Mean nearest-neighbour distance, bulk modulus and elastic constant C11 for a set of crystals that contain nickel

We calculated the mean nearest-neighbour distance, bulk modulus and elastic constant C11 for 11 crystals that contain nickel and collected the results in the table below. The method was PBEsol, and the program was VASP.

| crystal | structure | mean nearest-neighbour distance (Å) | bulk modulus (GPa) | C11 (GPa) |
|---|---|---|---|---|
| MgNi2Ge | Heusler | 2.526 | 143.95 | 172.8 |
| NbNiSi | half-Heusler | 2.436 | 192.16 | 289.3 |
| GdNiSb | half-Heusler | 2.732 | 97.39 | 203.5 |
| FeNi6Pt | Fm-3m | 2.511 | 230.11 | 315.1 |
| FeCo2Ni | P4/mmm | 2.445 | 213.34 | 372.8 |
| MnNi | CsCl type | 2.485 | 175.54 | 188.9 |
| ScInNi2 | Heusler | 2.679 | 135.04 | 184.1 |
| Ti2Ni3S2 | R-3m | 2.285 | 149.11 | 211.9 |
| ZnNi2Si | Heusler | 2.435 | 197.76 | 222.5 |
| NiCuSi | half-Heusler | 2.326 | 160.02 | 185.2 |
| MnAl2Ni3 | P4/mmm | 2.476 | 171.38 | 196.4 |

Next we compared the bulk modulus with the elastic constant C11. Crystals with a higher bulk modulus mostly had a higher elastic constant C11 as well, though not in every case. The trend did not hold for every pair. MnNi had the higher bulk modulus (175.54 GPa against 149.11 GPa), yet its elastic constant C11 (188.9 GPa) was lower than that of Ti2Ni3S2 (211.9 GPa). We found a further exception when we compared NiCuSi with GdNiSb. The bulk modulus of NiCuSi was higher, at 160.02 GPa against 97.39 GPa, while its elastic constant C11 was lower, at 185.2 GPa against 203.5 GPa. Looking down the bulk modulus column, we found the largest value for FeNi6Pt (230.11 GPa) and the smallest for GdNiSb (97.39 GPa).